# A table of change in volume per atom and distance to the site's neighbours for point defects in crystals that contain antimony

Below are 8 point defects in crystals that contain antimony with their change in volume per atom and distance to the site's neighbours, each calculated with PET-OMat-S using UPET 0.3.1.

```
crystal       crystal structure                      defect  change in volume (%)  mean distance to neighbours (Å)
Al5Ga3Sb4As4               P3m1                      20% Be                 -2.96                           2.4277
Mg3SbAs                    Pmm2                      25% Ge                 -2.81                           2.7283
Ga3SbS4                  I4/mmm  Mn-doped, cell of 32 atoms                 -2.56                           2.5862
Ga3SbAs2                   Imm2                    16.7% Fe                 -1.99                           2.4773
Sb                         R-3m                    1.85% Au                 -1.84                           2.9885
Mg6CuSb                    Amm2                    4.17% Cd                 -0.57                           3.1188
AlGa3Sb3P                    Cm                    8.33% Ge                  0.55                           2.6821
GdYSb2                     R-3m  Ca-doped, cell of 28 atoms                  0.57                           3.1746
```

The change in volume per atom is largest for Ca-doped GdYSb2, with 0.57 %, and smallest for Al5Ga3Sb4As4 with 20% Be, with -2.96 %. There is a tendency for the distance to the site's neighbours and the change in volume per atom to rise together, so a larger distance to the site's neighbours usually comes with a larger change in volume per atom. Compare Mg3SbAs with 25% Ge and Ga3SbAs2 with 16.7% Fe. The distance to the site's neighbours is larger for Mg3SbAs with 25% Ge (2.7283 Å against 2.4773 Å), but the change in volume per atom of Mg3SbAs with 25% Ge is smaller (-2.81 % against -1.99 %), contrary to the trend.